## Results for bismuth-doped crystals: maximum atomic spin moment and maximum gap near the Fermi level

Here we report calculated maximum atomic spin moment and maximum gap near the Fermi level for 7 bismuth-doped crystals. All values come from PBEsol calculations run in CP2K 2026.2. We used structures that had previously been relaxed with r2SCAN.

| crystal | crystal structure | defect | max. spin moment of an atom (μB) | max. gap near the Fermi level (eV) |
|---|---|---|---|---|
| Sr3GeO5 | P-43m | Bi-doped, cell of 36 atoms | 0.25 | 1.174 |
| Si3N4 | I-43d | Bi-doped, cell of 28 atoms | 0.23 | 1.365 |
| Al2CdSe4 | I-4 | Bi-doped, cell of 35 atoms | 0.69 | 1.433 |
| Mg2GeO4 | spinel | Bi-doped, cell of 56 atoms | 0.25 | 1.529 |
| Zr3TiO8 | I-42m | Bi-doped, cell of 24 atoms | 0.27 | 2.122 |
| SiO2 | P3_221 | Bi-doped, cell of 27 atoms | 0.29 | 4.014 |
| CaF2 | fluorite | Bi-doped, cell of 24 atoms | 1.00 | 5.336 |

As a rule, though not a strict one, the maximum atomic spin moment increases along with the maximum gap near the Fermi level. One exception is given by Bi-doped Zr3TiO8 and Bi-doped Al2CdSe4: the maximum gap near the Fermi level is larger for Bi-doped Zr3TiO8 (2.122 eV) than for Bi-doped Al2CdSe4 (1.433 eV), while the maximum atomic spin moment is smaller for Bi-doped Zr3TiO8 (0.27 μB) than for Bi-doped Al2CdSe4 (0.69 μB).